## Crystals that contain tantalum: maximum zone-centre phonon frequency without LO shift, mean nearest-neighbour distance and minimum optical phonon frequency

The table below lists 14 crystals that contain tantalum with their maximum zone-centre phonon frequency without LO shift, mean nearest-neighbour distance and minimum optical phonon frequency. All values were calculated with revPBE in SIESTA.

| crystal | structure | max. phonon at Γ, no LO shift (cm⁻¹) | mean nearest-neighbour distance (Å) | min. optical phonon at Γ (cm⁻¹) |
|---|---|---|---|---|
| Ta2Nb | CdI2 type | 193.7 | 2.987 | -39 |
| TiTaRu2 | Heusler | 213.9 | 2.725 | 160 |
| HfTa2 | cubic Laves | 222.0 | 2.949 | -26 |
| Ta2NbP3 | P-6 | 408.1 | 2.448 | 34 |
| TaNb2C3 | R32 | 506.9 | 2.277 | 142 |
| TaNbN2 | Imm2 | 575.2 | 2.233 | 187 |
| TiTaC2 | P4/mmm | 618.1 | 2.211 | 234 |
| HfTaC2 | P4/mmm | 624.9 | 2.282 | 154 |
| TaCrC2 | P4/mmm | 626.6 | 2.179 | 159 |
| TaWO4 | Cmmm | 668.6 | 2.016 | 120 |
| Ta3AlC | Pm-3m | 690.7 | 2.329 | 128 |
| TaIrO4 | Cmmm | 711.2 | 2.020 | 37 |
| Ta2NbC3 | P-6 | 772.4 | 2.173 | 89 |
| TaGaC2 | P6_3mc | 818.9 | 2.040 | 54 |

Among these crystals, Ta2Nb has the largest mean nearest-neighbour distance (2.987 Å) and TaWO4 the smallest (2.016 Å). If you compare pairs of crystals, the one with the higher maximum zone-centre phonon frequency without LO shift mostly has the smaller mean nearest-neighbour distance. Not every pair follows this. For Ta3AlC the maximum zone-centre phonon frequency without LO shift is 690.7 cm⁻¹ and the mean nearest-neighbour distance is 2.329 Å. For TiTaC2 they are 618.1 cm⁻¹ and 2.211 Å. So the higher maximum zone-centre phonon frequency without LO shift here comes with the larger mean nearest-neighbour distance. Phonon frequencies below zero in this table are imaginary frequencies written with a minus sign. Any such frequency means the structure cannot be stable in this form.